# Calculated surface energy and mean nearest-neighbour distance for films that contain oxygen

Listed below are surface energy and mean nearest-neighbour distance of 12 films that contain oxygen. All values were calculated with MACE-MPA-0 using MACE 0.3.16.

```
crystal       crystal structure    film  surface energy (J/m²)  mean nearest-neighbour distance (Å)
La2O3(11-20)              P-3m1   5.9 Å                  1.078                               2.3113
Mg2CdO3(010)               Immm   8.9 Å                  0.547                               2.1596
Na2HgO2(110)             I4/mmm   9.8 Å                  0.236                               2.1523
BaTeO3(001)              P2_1/m  13.5 Å                  0.199                               2.0739
ZnSn2O5(001)               Cmcm  15.6 Å                  1.437                               2.0158
PtRhO4(010)                Cmmm  12.9 Å                  0.715                               1.9883
Ta2O5(010)                 Cmmm   6.5 Å                  0.697                               1.9367
HfTiO4(100)             P-42_1m   7.1 Å                  0.858                               1.9190
TiRuO4(100)                Cmmm   6.5 Å                  0.653                               1.9050
MgGeO3(001)                C2/m  12.5 Å                  0.642                               1.8943
TiZnO3(010)              Pna2_1   5.1 Å                  0.928                               1.8792
Cu2O(111)                 Pn-3m  10.0 Å                  0.784                               1.8586
```

The highest surface energy is that of ZnSn2O5(001), at 1.437 J/m², and the lowest is that of BaTeO3(001), at 0.199 J/m². No clear link between mean nearest-neighbour distance and surface energy appears here.